The values below are calculated with PBEsol in VASP and cover the density of states near the Fermi level and formation energy of 9 crystals that contain palladium.

```
crystal            structure  DOS within 0.2 eV of the Fermi level (states/eV per atom)  formation energy (eV/atom)
KPdF3       cubic perovskite                                                        0.3                       -1.84
K2AgPdF6               Fm-3m                                                        0.4                       -1.88
La2NiPdSi4              Amm2                                                        0.4                       -0.76
NiAgPdSn                Amm2                                                        0.5                       -0.22
PdPtP                  P-62m                                                        0.6                       -0.40
HfPd5                  F-43m                                                        0.7                       -0.41
LaAl2Pd2              P4/nmm                                                        0.8                       -0.85
CoPdB                   Ima2                                                        0.9                       -0.09
MnNi2Pd                  R3m                                                        1.7                        0.12
```

The highest density of states near the Fermi level belongs to MnNi2Pd, with 1.7 states/eV per atom. At the other end, the density of states near the Fermi level of KPdF3 is lowest, with 0.3 states/eV per atom. The formation energy and the density of states near the Fermi level follow a common tendency, with a higher formation energy generally going with a higher density of states near the Fermi level. The tendency does not hold for NiAgPdSn and LaAl2Pd2. With a formation energy of -0.22 eV/atom, NiAgPdSn exceeds LaAl2Pd2 (-0.85 eV/atom) in this respect, but its density of states near the Fermi level of 0.5 states/eV per atom is lower than that of LaAl2Pd2, which is 0.8 states/eV per atom.